Below are 8 crystals that contain carbon. For each, the elastic constant C12, elastic constant C44, basal-plane product of resistivity and mean free path and elastic constant C13 are given. The values come from PBEsol calculations in the unnamed code.

```
crystal,C12 (GPa),C44 (GPa),basal-plane product of resistivity and mean free path (×10⁻¹⁶ Ω m²),C13 (GPa)
VSiC2 (R3m),133,54.54,15.83,110
MoSiC2 (R3m),157,73.57,15.12,122
NbSiC2 (R3m),117,37.47,14.58,111
WSiC2 (R3m),138,80.18,13.57,126
TiVC (P4/nmm),181,123.43,8.69,130
Zr3CN2 (P-3m1),138,190.05,8.66,160
Hf3CN2 (P-3m1),141,206.47,8.39,163
Ti3CN2 (P-3m1),147,223.15,7.82,166
```

The basal-plane product of resistivity and mean free path is largest for VSiC2, 15.83 ×10⁻¹⁶ Ω m², and smallest for Ti3CN2, 7.82 ×10⁻¹⁶ Ω m². There is a negative tendency. Where the elastic constant C13 is higher, the basal-plane product of resistivity and mean free path is mostly smaller. Not every pair fits. For MoSiC2 the elastic constant C13 is 122 GPa and the basal-plane product of resistivity and mean free path is 15.12 ×10⁻¹⁶ Ω m². For NbSiC2 they are 111 GPa and 14.58 ×10⁻¹⁶ Ω m². The basal-plane product of resistivity and mean free path of MoSiC2 is larger, although its elastic constant C13 is higher. The basal-plane product of resistivity and mean free path is not monotonic in Ti3CN2 7.82 ×10⁻¹⁶ Ω m², Zr3CN2 8.66 ×10⁻¹⁶ Ω m², Hf3CN2 8.39 ×10⁻¹⁶ Ω m², although only one element changes down the group. For the 4 crystals that contain silicon, the basal-plane product of resistivity and mean free path averages 14.78 ×10⁻¹⁶ Ω m². The remaining crystals average 8.39 ×10⁻¹⁶ Ω m².